What follows is a table of 7 crystals that contain gallium with their Young's modulus and elastic constant C11. None of the values is measured. All were calculated at the PBEsol level using GPAW.

```
crystal,structure,Young's modulus (GPa),C11 (GPa)
K2GaInSe4,I-42m,37,42
Cs2GaAgF6,Fm-3m,40,70
AlGaCdTe4,I-4,44,44
GaAgTe2,P-4m2,44,72
GaBi,wurtzite,56,75
LuGaIn2,P4/mmm,84,114
MnGaNi2,Heusler,119,190
```

The highest elastic constant C11 in the table belongs to MnGaNi2, at 190 GPa, and the lowest to K2GaInSe4, at 42 GPa. There is a tendency here: where the Young's modulus is higher, the elastic constant C11 is mostly higher as well. AlGaCdTe4 does not fit this tendency: its Young's modulus is higher than that of Cs2GaAgF6 (44 GPa against 40 GPa), yet its elastic constant C11 is lower (44 GPa against 70 GPa). It should be said that such calculations cannot tell us whether each of these crystals can actually be made. Some are known only on paper.